We ran PBE calculations in Quantum ESPRESSO for 6 crystals that contain platinum, and the table shows the resulting elastic constant C11, shear modulus and Fermi velocity.

| crystal | C11 (GPa) | shear modulus (GPa) | mean Fermi velocity (×10⁵ m/s) |
|---|---|---|---|
| Al2Pt (antifluorite) | 172.2 | 39 | 9.898 |
| CuPtSb (half-Heusler) | 119.9 | 5 | 8.217 |
| MnPtSb (half-Heusler) | 136.9 | 29 | 6.965 |
| AgPt (P4/mmm) | 274.2 | 42 | 5.543 |
| FePt3 (Cu3Au type) | 314.6 | 85 | 3.178 |
| Pt3Sn (Cu3Au type) | 265.1 | 60 | 2.982 |

- Looking at shear modulus and Fermi velocity side by side, most crystals with a higher shear modulus show a lower Fermi velocity.
- An example that goes the other way: the shear modulus of Al2Pt (39 GPa) is higher than that of CuPtSb (5 GPa), and still Al2Pt has a higher Fermi velocity, 9.898 ×10⁵ m/s compared with 8.217 ×10⁵ m/s.
- At the upper end of the Fermi velocity range is Al2Pt, with 9.898 ×10⁵ m/s. At the lower end is Pt3Sn, with 2.982 ×10⁵ m/s.